## Crystals of space group I-43m that contain nickel: maximum atomic spin moment, lattice parameter a and formation energy

PBE+U calculations in VASP supply the maximum atomic spin moment, lattice parameter a and formation energy for the 7 crystals of space group I-43m that contain nickel of this table. The mean atomic mass is not a calculated result but follows from the formula.

| crystal | max. spin moment of an atom (μB) | a (Å) | mean atomic mass (u) | formation energy (eV/atom) |
|---|---|---|---|---|
| Ni3Bi4O6F6 | 1.8 | 8.302 | 64.3 | −2.00 |
| Ni3Sb4O6F6 | 1.8 | 8.196 | 46.0 | −2.05 |
| Ga4Ni3O6F6 | 1.8 | 8.184 | 35.0 | −1.86 |
| Sc4Ni3O6F6 | 1.8 | 8.100 | 29.8 | −2.89 |
| Ni3As4O6F6 | 1.8 | 8.043 | 36.1 | −1.94 |
| Eu3Al4Ni4 | 6.7 | 7.535 | 72.6 | −0.37 |
| Eu3Ga4Ni4 | 6.7 | 7.524 | 88.1 | −0.44 |

At 8.302 Å, the lattice parameter a of Ni3Bi4O6F6 is the largest in the table. That of Eu3Ga4Ni4, at 7.524 Å, is the smallest. In most cases, a crystal with a larger maximum atomic spin moment has a smaller lattice parameter a. In the series Ni3As4O6F6 8.043 Å, Ni3Sb4O6F6 8.196 Å, Ni3Bi4O6F6 8.302 Å, one element moves down its group and the lattice parameter a rises at each step.